This table covers 13 crystals of space group P4/mmm. Its columns hold the volume per atom, density and Fermi velocity, which we obtain from PBE calculations in CP2K 2026.2.

| crystal | volume per atom (Å³) | density (g/cm³) | mean Fermi velocity (×10⁵ m/s) |
|---|---|---|---|
| TiNbCo2 | 13.59 | 7.9 | 3.107 |
| TiNi | 13.66 | 6.5 | 3.366 |
| Hf2AlCu | 17.77 | 10.5 | 3.680 |
| CoRu2W | 13.53 | 13.6 | 3.928 |
| HfNbGe2 | 19.24 | 9.0 | 4.034 |
| ZrHfSiC | 16.17 | 8.0 | 4.360 |
| ZrTaGe2 | 19.30 | 9.0 | 4.564 |
| NbCu | 15.21 | 8.5 | 5.418 |
| In2SbP | 25.67 | 6.2 | 7.151 |
| HfNbCN | 11.42 | 10.8 | 7.760 |
| Hf2CN | 12.02 | 13.2 | 9.167 |
| Al3Ag | 16.80 | 4.7 | 11.015 |
| ZnPt | 14.68 | 14.7 | 11.027 |

Across the table, the density and the Fermi velocity vary without a clear pattern between them. ZnPt has the highest Fermi velocity in the table, 11.027 ×10⁵ m/s, and TiNbCo2 has the lowest Fermi velocity, 3.107 ×10⁵ m/s.